# Minimum direct gap and ionisation energy across films with (11-20) faces that contain sulfur

Here you will find 15 films with (11-20) faces that contain sulfur, each with its minimum direct gap and ionisation energy as calculated in GPAW at the HSE06@PBE level. The structures used here come from an earlier relaxation with PBE.

| crystal | crystal structure | film | minimum direct gap (eV) | ionisation energy (eV) |
|---|---|---|---|---|
| Ca2Zn2SeS3(11-20) | P3m1 | 6.3 Å | 3.416 | 5.97 |
| Ca3Se2S(11-20) | P-6m2 | 10.2 Å | 3.220 | 5.24 |
| KYS2(11-20) | R-3m | 10.1 Å | 3.218 | 5.14 |
| Mg2Zn8Te5S5(11-20) | – | 8 Å, Te at the surface | 3.120 | 6.17 |
| BaPbSeS(11-20) | R3m | 9.0 Å | 2.741 | 4.60 |
| Al2CS(11-20) | R3m | 3.5 Å | 2.706 | 5.44 |
| CdS(11-20) | wurtzite | 8.4 Å | 2.688 | 6.80 |
| Cd2TeS(11-20) | – | 8 Å, Te at the surface | 2.555 | 6.22 |
| MgHg2SeS2(11-20) | P3m1 | 6.4 Å | 2.137 | 6.38 |
| Ga2S3(11-20) | R-3c | 12.4 Å | 2.113 | 7.16 |
| GeSnTeS(11-20) | R3m | 4.2 Å | 1.938 | 5.22 |
| Pb2SeS(11-20) | R-3m | 8.6 Å | 1.871 | 5.15 |
| Ga2CS(11-20) | R3m | 8.8 Å | 1.480 | 5.50 |
| Y2Se2S(11-20) | P-6m2 | 6.6 Å | 1.364 | 4.22 |
| SnPb2SeS2(11-20) | P3m1 | 6.4 Å | 1.090 | 4.64 |

In this table, the ionisation energy and the minimum direct gap show no clear relation. Of all the crystals listed, Ga2S3(11-20) comes out with the highest ionisation energy (7.16 eV), while Y2Se2S(11-20) has the lowest (4.22 eV). On average, the ionisation energy comes to 4.80 eV for the 3 crystals that contain lead and to 5.79 eV for the remaining ones. With an ionisation energy of 5.14 eV, KYS2(11-20) is very close to Pb2SeS(11-20) at 5.15 eV. In minimum direct gap, however, the two are well apart, at 3.218 eV and 1.871 eV.